For 10 crystals that contain oxygen, the formation energy and band gap were calculated with PBEsol using VASP, and the results are collected below.

```
crystal,formation energy (eV/atom),band gap (eV)
Cd2SO (P3m1),-0.737,0.00
CrFeBi2O6 (R3),-1.444,0.00
CdGeO3 (R-3),-1.548,1.56
ZrHf4Ti3O4 (Cm),-1.844,0.00
Li2AlGaO4 (Pmn2_1),-2.438,3.75
TaVO4 (Pmma),-2.514,0.00
La2TeSO2 (Aem2),-2.591,0.00
Ba2CaWO6 (Fm-3m),-2.894,2.77
LaLuO3 (C2/m),-3.506,3.76
Sr2Zr7O16 (R-3),-3.514,4.01
```

In most cases, the larger the band gap, the lower the formation energy. Compared with TaVO4, CdGeO3 has a larger band gap (1.56 eV versus 0.00 eV) and yet a higher formation energy (−1.548 eV/atom versus −2.514 eV/atom).